# Crystals that contain iodine compared by volume per atom and effective electron mass

What follows is a table of volume per atom and effective electron mass for 16 crystals that contain iodine, all of it calculated with LDA in CP2K. A calculation of this kind cannot settle whether every crystal here can be made, and a few of them exist only on paper.

| crystal | structure | volume per atom (Å³) | electron mass (mₑ) |
|---|---|---|---|
| Tl3I2Br | P4/mmm | 32.5 | 0.26 |
| Ca3AsI3 | Pm-3m | 32.1 | 0.29 |
| Ca2IBr3 | P-6m2 | 39.3 | 1.14 |
| Mg4I5Br3 | Cm | 30.2 | 0.24 |
| CdPbI4 | P3m1 | 36.5 | 0.45 |
| CaZrI2O2 | P4mm | 21.2 | 0.71 |
| InI | Cmcm | 33.6 | 0.19 |
| Sb2PI2Cl | Pmc2_1 | 28.9 | 0.41 |
| SbSI | Pnma | 28.0 | 0.30 |
| AsI3 | R-3 | 35.1 | 0.42 |
| Ca2SbI | R-3m | 32.1 | 0.34 |
| IClO | R-3 | 24.2 | 0.57 |
| CdSnI3Br | Cm | 34.9 | 0.51 |
| CdI2 | P6_3mc | 34.2 | 0.38 |
| CdHgI4 | P-4m2 | 38.4 | 0.19 |
| CsRbTeI6 | F-43m | 41.2 | 0.19 |

Knowing the volume per atom of a crystal in this table does not help much in guessing its effective electron mass. Of all the crystals in the table, CsRbTeI6 has the largest volume per atom, 41.2 Å³. The smallest volume per atom, 21.2 Å³, belongs to CaZrI2O2.